## Computed density of states near the Fermi level, Fermi velocity, shear modulus and Poisson's ratio of crystals of two elements

Here we have 14 crystals of two elements, and the table gives their density of states near the Fermi level, Fermi velocity, shear modulus and Poisson's ratio as we calculate them with WC in SIESTA.

| crystal | structure | DOS within 0.2 eV of the Fermi level (states/eV per atom) | mean Fermi velocity (×10⁵ m/s) | shear modulus (GPa) | Poisson's ratio |
|---|---|---|---|---|---|
| Al2Au | antifluorite | 0.30 | 11.1 | 40.1 | 0.34 |
| LiPd | R-3m | 0.32 | 7.5 | 34.6 | 0.33 |
| MgCu2 | P6/mmm | 0.33 | 10.5 | 42.3 | 0.31 |
| MgPd | P4/mmm | 0.34 | 7.7 | 36.2 | 0.34 |
| Cd2Rh | P4/mmm | 0.34 | 7.7 | 48.6 | 0.30 |
| Li2Zn | P6/mmm | 0.37 | 8.5 | 23.2 | 0.24 |
| Al3In | Cmmm | 0.40 | 11.6 | 15.5 | 0.38 |
| Ga2Pt | antifluorite | 0.40 | 10.1 | 18.8 | 0.42 |
| Al2In | CdI2 type | 0.43 | 13.2 | 6.8 | 0.44 |
| CaTl | CsCl type | 0.49 | 9.2 | 19.0 | 0.27 |
| ScS | rock salt | 0.50 | 7.6 | 61.1 | 0.27 |
| TiZn3 | Cu3Au type | 0.75 | 3.7 | 56.2 | 0.30 |
| InPt3 | Cu3Au type | 0.76 | 3.9 | 70.8 | 0.35 |
| CoCu | R-3m | 0.96 | 3.5 | 81.9 | 0.32 |

Of all these crystals, Al2In shows the lowest shear modulus at 6.8 GPa, while CoCu reaches 81.9 GPa, the highest shear modulus here. When the shear modulus goes up, the Fermi velocity mostly goes down. Not every pair follows it. Al2Au has a shear modulus of 40.1 GPa and Li2Zn one of 23.2 GPa, but the Fermi velocity of Al2Au is 11.1 ×10⁵ m/s, which is higher than the 8.5 ×10⁵ m/s of Li2Zn. Another pair that doesn't fit is MgCu2 and LiPd. If you put their numbers side by side, the shear modulus is 42.3 GPa for MgCu2 and 34.6 GPa for LiPd, so MgCu2 has the higher shear modulus. The Fermi velocity, though, is 10.5 ×10⁵ m/s for MgCu2 and 7.5 ×10⁵ m/s for LiPd, which makes it higher for MgCu2. Among these crystals, 3 contain aluminium. Their shear modulus averages 20.8 GPa, compared with 44.8 GPa for the others.